The table collects the calculated mean nearest-neighbour distance, density of states near the Fermi level and density of 14 crystals that contain bismuth, obtained with r2SCAN as implemented in VASP 6.6.1. The mean atomic mass listed in the table is obtained from the formula alone, not from the calculations.

| crystal | mean nearest-neighbour distance (Å) | mean atomic mass (u) | DOS within 0.2 eV of the Fermi level (states/eV per atom) | density (g/cm³) |
|---|---|---|---|---|
| Ag2Bi3 (P-3m1) | 3.0110 | 168.5 | 0.4 | 10.2 |
| CuAu2Bi (Heusler) | 2.9353 | 166.6 | 0.5 | 14.2 |
| La2Bi (I4/mmm) | 3.3722 | 162.3 | 1.2 | 7.8 |
| SrSnBi2 (I4/mmm) | 3.4452 | 156.1 | 0.5 | 8.2 |
| Ba4BiSb (I4mm) | 3.5927 | 146.7 | 0.5 | 5.5 |
| In2Bi (antifluorite) | 3.2301 | 146.2 | 0.7 | 7.0 |
| NiBi (rock salt) | 2.7045 | 133.8 | 0.6 | 11.2 |
| Bi2Se3 (R-3m) | 2.9045 | 131.0 | 0.2 | 7.9 |
| Au3BiS4 (C2/m) | 2.4810 | 116.0 | 0.2 | 8.9 |
| ZnPd6BBi (P-6) | 2.4363 | 102.6 | 0.4 | 11.3 |
| MgZn3Bi2S (P4/mmm) | 2.7343 | 95.8 | 0.3 | 6.2 |
| TlW2BiO6 (Pmm2) | 2.1112 | 87.7 | 0.3 | 11.0 |
| Bi3N5 (Imm2) | 2.1930 | 87.1 | 0.3 | 9.6 |
| Cu3BiAs2P (P-6m2) | 2.4064 | 82.9 | 0.7 | 5.6 |

A broad positive relation between mean atomic mass and mean nearest-neighbour distance is seen: the crystals with a higher mean atomic mass mostly show a larger mean nearest-neighbour distance. One deviation is seen for Ag2Bi3 compared with Ba4BiSb: the mean atomic mass is higher for Ag2Bi3 (168.5 u) than for Ba4BiSb (146.7 u), whereas the mean nearest-neighbour distance of Ag2Bi3 (3.0110 Å) is smaller than that of Ba4BiSb (3.5927 Å). The mean nearest-neighbour distance is largest for Ba4BiSb (3.5927 Å) and smallest for TlW2BiO6 (2.1112 Å).